Calculated values of density of states near the Fermi level, net spin moment per atom and degree of spin polarisation near the Fermi level across crystals of three elements

This data set lists the density of states near the Fermi level, net spin moment per atom and degree of spin polarisation near the Fermi level of 14 crystals of three elements, all calculated with LDA in GPAW. The crystal structures used here had already been relaxed with rev-vdW-DF2 before these calculations were run.

\begin{tabular}{lrrrr}
\hline
crystal & structure & DOS within 0.2 eV of the Fermi level (states/eV per atom) & net moment per atom (μB) & degree of spin polarisation (\%) \\
\hline
Fe2AsCl & P4mm & 0.53 & 1.146 & 12.87 \\
MnSeS & P2/m & 0.62 & 0.872 & 24.92 \\
FeCuI4 & P2/m & 1.03 & 0.756 & 34.79 \\
FeCuI4 & Cm & 1.20 & 0.643 & 41.01 \\
Ga2FeS4 & P-3m1 & 0.67 & 0.527 & 47.19 \\
MoBiF & P-6m2 & 0.83 & 0.350 & 50.07 \\
CrWTe4 & P-6m2 & 0.55 & 0.298 & 34.75 \\
TaFeTe4 & P-6m2 & 0.81 & 0.262 & 16.26 \\
V2Ge2O5 & P-3m1 & 0.45 & 0.261 & 58.37 \\
NbFeSe4 & P-6m2 & 0.72 & 0.240 & 14.98 \\
VTeSe & P-6m2 & 0.78 & 0.230 & 22.41 \\
PtReSe4 & P3m1 & 0.60 & 0.147 & 66.81 \\
VCoTe4 & P-6m2 & 0.74 & 0.111 & 28.99 \\
CoAuSn4 & C2/m & 0.64 & 0.071 & 6.71 \\
\hline
\end{tabular}

The density of states near the Fermi level is highest for FeCuI4 (Cm), with 1.20 states/eV per atom, and lowest for V2Ge2O5, with 0.45 states/eV per atom. No clear trend connects the density of states near the Fermi level with the net spin moment per atom here. Splitting the table into the 6 crystals that contain iron and all others gives mean densities of states near the Fermi level of 0.83 states/eV per atom and 0.65 states/eV per atom, respectively.